Below are 10 crystals that contain palladium with their basal-plane Drude plasma energy, elastic constant C11 and shear modulus. All values were calculated with PBEsol using the unnamed code.

| crystal | structure | basal-plane Drude plasma energy (eV) | C11 (GPa) | shear modulus (GPa) |
|---|---|---|---|---|
| Hf2Al3Pd | R-3m | 3.36 | 254.00 | 85 |
| ZnPd | P4/mmm | 6.22 | 246.82 | 58 |
| In2Ni3Pd | P-6m2 | 3.89 | 204.57 | 45 |
| Ti3Pd2 | I4/mmm | 4.10 | 182.33 | 52 |
| InAuPd2 | P-3m1 | 6.00 | 153.95 | 32 |
| Zn2CuPd | P4/mmm | 7.83 | 152.95 | 32 |
| InAu2Pd | P3m1 | 6.28 | 142.35 | 25 |
| AuPd2Sn | P3m1 | 5.49 | 129.95 | 15 |
| AuPdSn4 | P4/mmm | 6.69 | 97.85 | 9 |
| La2CuPd | P4/mmm | 5.10 | 88.62 | 14 |

The elastic constant C11 and the shear modulus mostly move together, so a higher elastic constant C11 usually means a higher shear modulus. Not every pair fits. The elastic constant C11 of In2Ni3Pd is higher than that of Ti3Pd2 (204.57 GPa against 182.33 GPa), and still the shear modulus of In2Ni3Pd is lower (45 GPa against 52 GPa). On average, the shear modulus is 20 GPa for the 4 crystals that contain gold and 48 GPa for the rest.